**The calculated volume per atom, minimum optical phonon frequency and maximum zone-centre phonon frequency without LO shift of a set of crystals of space group Imm2 that contain oxygen**

Here are 11 crystals of space group Imm2 that contain oxygen, each with its volume per atom, minimum optical phonon frequency and maximum zone-centre phonon frequency without LO shift as calculated using MACE-MPA-0 in MACE.

```
crystal     volume per atom (Å³)  min. optical phonon at Γ (cm⁻¹)  max. phonon at Γ, no LO shift (cm⁻¹)
ZrAl2PbO6                   11.0                           -198.9                                717.46
CaMgCuO3                    11.6                           -190.9                                668.35
Cs2La2Sb2O                  34.5                           -158.7                                407.03
Sr2TaS2O2                   19.8                            -72.8                                582.83
Sr2IrS2O2                   19.0                            -72.0                                578.14
HfTiWO6                     10.4                            -65.7                                620.35
Zn6SnO7                     13.3                             41.6                                491.99
Mg2Zn2CdO5                  13.1                             62.4                                563.09
Zn4CuO5                     12.4                             64.1                                484.21
NbIrRu2O8                   11.3                             83.2                                693.84
SiGe2SnO8                   10.0                            130.5                                832.82
```

For volume per atom, Cs2La2Sb2O sits at the upper end of the table with 34.5 Å³ and SiGe2SnO8 at the lower end with 10.0 Å³. Where the volume per atom is larger, the maximum zone-centre phonon frequency without LO shift is usually lower. The trend is not without exceptions. The volume per atom of Sr2TaS2O2 is larger than that of Zn4CuO5, 19.8 Å³ compared with 12.4 Å³, but the maximum zone-centre phonon frequency without LO shift of Sr2TaS2O2 is higher: 582.83 cm⁻¹ against 484.21 cm⁻¹. In the table of phonon frequencies, a negative value stands for an imaginary frequency, which means the structure is not stable in this form.